### Computed values for films that contain oxygen: electron affinity, ionisation energy and mean nearest-neighbour distance

Here we turn to 11 films that contain oxygen, whose electron affinity, ionisation energy and mean nearest-neighbour distance were calculated with PBEsol. All calculations were made in VASP 6.6.1, and the table below sets out the results.

```
crystal          crystal structure    film  electron affinity (eV)  ionisation energy (eV)  mean nearest-neighbour distance (Å)
Li2O(111)             antifluorite  15.9 Å                    0.91                     4.0                               1.9835
La2Si3N4O3(100)            P-42_1m   7.8 Å                    2.19                     3.9                               1.7542
Li2PdO2(010)                  Immm   3.8 Å                    2.43                     3.8                               1.9250
ScInCu2O4(010)                C2/m   8.1 Å                    3.61                     4.4                               1.8827
TiO2(001)                     Pnma  13.5 Å                    4.00                     6.6                               1.8339
CaMoO4(001)                 I4_1/a   8.5 Å                    4.10                     7.4                               1.8736
InCuO2(11-20)             P6_3/mmc   6.6 Å                    4.36                     4.7                               1.8919
AlInO3(10-10)             P6_3/mmc   5.6 Å                    4.53                     6.1                               1.8946
NbVO5(010)                      Cm   3.7 Å                    4.64                     6.8                               1.7485
V2CdO6(010)                   C2/m   5.4 Å                    4.95                     7.6                               1.7416
SnO2(001)                    Fd-3m   8.9 Å                    5.22                     6.4                               2.0777
```

On the whole, the electron affinity is larger where the ionisation energy is higher. This is a tendency, not a strict law. Compare CaMoO4(001) with SnO2(001). The ionisation energy is 7.4 eV for CaMoO4(001) and 6.4 eV for SnO2(001), so that of CaMoO4(001) is higher. Even so, the electron affinity of CaMoO4(001), 4.10 eV, is smaller than that of SnO2(001), 5.22 eV.

The same kind of exception appears when Li2O(111) is set beside Li2PdO2(010). Here Li2O(111) has the higher ionisation energy (4.0 eV, compared with 3.8 eV), and yet its electron affinity is smaller (0.91 eV, compared with 2.43 eV). The ionisation energy spans a range from 3.8 eV for Li2PdO2(010) up to 7.6 eV for V2CdO6(010).